## Values of elastic constant C44, shear modulus and density for crystals that contain cadmium

Here we look at 15 crystals that contain cadmium. For each one the table gives elastic constant C44, shear modulus and density, calculated with MACE-MPA-0 using MACE.

<table>
<tr><th>crystal</th><th>C44 (GPa)</th><th>shear modulus (GPa)</th><th>density (g/cm³)</th></tr>
<tr><td>CsCdBr3 (cubic perovskite)</td><td>11</td><td>12</td><td>4.478</td></tr>
<tr><td>CdHg2S3 (P3m1)</td><td>13</td><td>15</td><td>6.282</td></tr>
<tr><td>Mg2Cd4Se3S3 (P3m1)</td><td>14</td><td>15</td><td>4.224</td></tr>
<tr><td>ZnCd5Se4S2 (R3)</td><td>13</td><td>16</td><td>5.032</td></tr>
<tr><td>In2CdS4 (I-4)</td><td>27</td><td>17</td><td>4.136</td></tr>
<tr><td>ZnCd3S4 (P-43m)</td><td>28</td><td>18</td><td>4.477</td></tr>
<tr><td>CdPb6Se7 (R-3m)</td><td>24</td><td>18</td><td>7.767</td></tr>
<tr><td>ZnCdSe2 (I-42d)</td><td>27</td><td>18</td><td>5.207</td></tr>
<tr><td>SrCd2SbP (P3m1)</td><td>21</td><td>21</td><td>5.545</td></tr>
<tr><td>Zn6Cd2Se3S5 (P3m1)</td><td>16</td><td>22</td><td>4.590</td></tr>
<tr><td>LaCd2Ge2 (P-3m1)</td><td>23</td><td>27</td><td>6.597</td></tr>
<tr><td>CdS (rock salt)</td><td>30</td><td>31</td><td>5.749</td></tr>
<tr><td>Mg3Zn3Cd2O8 (P3m1)</td><td>28</td><td>34</td><td>4.832</td></tr>
<tr><td>Ga2CdO4 (R3m)</td><td>24</td><td>37</td><td>5.995</td></tr>
<tr><td>Ti2MnCdO6 (R3)</td><td>41</td><td>56</td><td>5.069</td></tr>
</table>

For most crystals here, the elastic constant C44 and the shear modulus change in the same direction. A higher elastic constant C44 usually comes with a higher shear modulus. The tendency does not hold everywhere. Take In2CdS4 and Zn6Cd2Se3S5. The elastic constant C44 of In2CdS4 is 27 GPa and that of Zn6Cd2Se3S5 is 16 GPa, so In2CdS4 has the higher elastic constant C44. Even so, the shear modulus of In2CdS4 is lower than that of Zn6Cd2Se3S5, 17 GPa compared with 22 GPa. Likewise, compare ZnCd3S4 with LaCd2Ge2. The elastic constant C44 is higher for ZnCd3S4, at 28 GPa rather than 23 GPa. The shear modulus does not follow this order. It is lower for ZnCd3S4, 18 GPa against 27 GPa.

Not every crystal in this list is known to be makeable. Calculations like these do not settle that question, and some of the crystals exist only on paper.